### Calculated electron–phonon coupling constant, mean nearest-neighbour distance, basal-plane phonon-limited resistivity at 300 K and Fermi velocity across crystals of two elements

Below are 12 crystals of two elements. For each one the table gives the electron–phonon coupling constant, mean nearest-neighbour distance, basal-plane phonon-limited resistivity at 300 K and Fermi velocity, as calculated with PBEsol in the unnamed plane-wave code.

```
crystal            electron–phonon coupling λ  mean nearest-neighbour distance (Å)  basal-plane phonon-limited resistivity at 300 K (μΩ cm)  mean Fermi velocity (×10⁵ m/s)
TiNb2 (CdI2 type)                         1.3                                2.777                                                    63.52                             2.8
AlRu (P3m1)                               0.5                                2.570                                                    27.83                             3.6
VS (WC type)                              0.3                                2.353                                                    17.36                             3.6
ScCu2 (I4/mmm)                            0.2                                2.641                                                    11.25                             5.0
CuRh (P-3m1)                              0.3                                2.569                                                    10.04                             3.4
HfAl3 (I4/mmm)                            0.2                                2.767                                                     9.64                             6.4
RhRu (P-3m1)                              0.4                                2.611                                                     7.82                             4.6
RhRu3 (P-6m2)                             0.4                                2.622                                                     7.57                             5.5
PtRu (P4/nmm)                             0.4                                2.643                                                     7.33                             5.4
IrRu (P4/mmm)                             0.5                                2.681                                                     5.96                             7.0
NiSn (NiAs type)                          0.3                                2.550                                                     4.94                             6.9
CuAg (WC type)                            0.2                                2.689                                                     3.38                            11.0
```

There is a general tendency for the basal-plane phonon-limited resistivity at 300 K to be lower in crystals whose Fermi velocity is higher. Exceptions exist. Take HfAl3: its Fermi velocity, 6.4 ×10⁵ m/s, is higher than that of PtRu, 5.4 ×10⁵ m/s. Yet its basal-plane phonon-limited resistivity at 300 K, 9.64 μΩ cm, is higher than that of PtRu, 7.33 μΩ cm. For Fermi velocity, the extremes are CuAg (11.0 ×10⁵ m/s), with the highest value, and TiNb2 (2.8 ×10⁵ m/s), with the lowest value.